Crystals of space group Fd-3m: bulk moduli

I ran r2SCAN calculations in the unnamed plane-wave code for 9 crystals of space group Fd-3m. The table gives their bulk moduli. The mean atomic mass is simply taken from the composition.

| crystal | mean atomic mass (u) | bulk modulus (GPa) |
|---|---|---|
| Au2Pb | 200.38 | 97 |
| MgCu2 | 50.47 | 104 |
| SmRh2 | 118.73 | 140 |
| SiO2 | 20.03 | 158 |
| ZrMo2 | 94.37 | 197 |
| Co | 58.93 | 207 |
| LuIr2 | 186.47 | 226 |
| HfW2 | 182.06 | 232 |
| ZrIr2 | 158.55 | 265 |

I see no clear relation between mean atomic mass and bulk modulus in this table. ZrIr2 has the highest bulk modulus in the table, at 265 GPa. Au2Pb has the lowest, at 97 GPa.